## Data for crystals of space group C2/m: formation energy and mean nearest-neighbour distance

Listed below are 9 crystals of space group C2/m with their formation energy and mean nearest-neighbour distance. All values were computed with rev-vdW-DF2 using VASP.

```
crystal    formation energy (eV/atom)  mean nearest-neighbour distance (Å)
Sb2AsTe2                       -0.041                                2.772
ZrSn2Se6                       -0.639                                2.717
ZrHfSe3S                       -1.447                                2.640
MnAsTe3                        -0.030                                2.628
Sn3Se2S4                       -0.450                                2.621
Ti2VTe2S4                      -1.068                                2.441
PdSb2S6                        -0.219                                2.389
MoN                            -0.314                                2.080
Cu3GeO4                        -0.720                                1.952
```

No crystal in the table exceeds MnAsTe3 in formation energy (-0.030 eV/atom), and none falls below ZrHfSe3S (-1.447 eV/atom). Sorting by formation energy does not bring the values of mean nearest-neighbour distance into any recognizable order.